# Effective hole mass and lattice parameter a of crystals of space group R3m that contain phosphorus

Ran 6 crystals of space group R3m that contain phosphorus in the unnamed code with HSE06. The table lists the resulting effective hole mass and lattice parameter a.

| crystal | hole mass (mₑ) | a (Å) |
|---|---|---|
| MgSnAsP | 0.202 | 4.203 |
| Al2In3P5 | 0.285 | 4.050 |
| ZnSnAsP | 0.160 | 4.074 |
| AlGa4P4N | 0.271 | 3.720 |
| Al5Sb3P2 | 0.253 | 4.161 |
| Ga3In2P5 | 0.257 | 3.985 |

MgSnAsP has the largest lattice parameter a in the table, 4.203 Å. AlGa4P4N has the smallest, 3.720 Å. Crystals with a larger effective hole mass mostly have a smaller lattice parameter a. Not without exceptions. MgSnAsP and ZnSnAsP go against this. Effective hole mass: 0.202 mₑ for MgSnAsP, 0.160 mₑ for ZnSnAsP. Lattice parameter a: 4.203 Å for MgSnAsP, 4.074 Å for ZnSnAsP. So MgSnAsP has the larger effective hole mass but the larger lattice parameter a.